### Computed substitution energy and maximum gap near the Fermi level of point defects in crystals that contain nitrogen

Using VASP 6.6.1 at the PBEsol level, we obtain the substitution energy and maximum gap near the Fermi level of 19 point defects in crystals that contain nitrogen, listed in the table.

\begin{tabular}{lrrrr}
\hline
crystal & crystal structure & defect & substitution energy (eV) & max. gap near the Fermi level (eV) \\
\hline
Sc4AlN5 & I4/m & S-doped, cell of 30 atoms & 1.2 & 0.205 \\
InAlN2 & P3m1 & Si-doped, cell of 36 atoms & 4.7 & 0.229 \\
YScAl2N4 & R-3m & C-doped, cell of 32 atoms & 4.2 & 0.327 \\
Y2ScGaN4 & R3m & Sn-doped, cell of 32 atoms & 0.5 & 0.420 \\
ScInN2 & P4/mmm & Pb-doped, cell of 32 atoms & 6.5 & 0.430 \\
Sc2GaN3 & Immm & C-doped, cell of 30 atoms & 3.8 & 0.550 \\
Zr2SN2 & P6\_3/mmc & Cl-doped, cell of 30 atoms & 0.4 & 0.577 \\
YSc3InN5 & R3m & O-doped, cell of 30 atoms & -3.0 & 0.578 \\
Sc5GaN6 & C2/m & Pb-doped, cell of 36 atoms & 7.2 & 0.634 \\
Sc2AlN3 & Immm & Pb-doped, cell of 30 atoms & 7.6 & 0.832 \\
YAl3In2N6 & P3m1 & C-doped, cell of 48 atoms & 4.2 & 0.900 \\
ScIn3N4 & P-43m & O-doped, cell of 32 atoms & -2.6 & 0.915 \\
TaNO & P2\_1/c & As-doped, cell of 48 atoms & 5.9 & 0.928 \\
Ge3N4 & I-43d & O-doped, cell of 28 atoms & -0.5 & 1.347 \\
Al7GaN8 & Cmmm & Pb-doped, cell of 32 atoms & 8.8 & 1.426 \\
Zr3Ge3N8 & R3 & Sc-doped, cell of 28 atoms & 1.3 & 1.796 \\
Mg3H3N & Pm-3m & Cd-doped, cell of 28 atoms & 2.2 & 2.312 \\
Si3Ge3N8 & P-6 & Ga-doped, cell of 28 atoms & 0.9 & 3.178 \\
AlN & zinc blende & Mg-doped, cell of 32 atoms & 3.4 & 3.182 \\
\hline
\end{tabular}

For these crystals, knowing the substitution energy tells us little about the maximum gap near the Fermi level. For the 3 crystals that contain germanium, the mean maximum gap near the Fermi level is 2.107 eV, compared with 0.903 eV for the rest.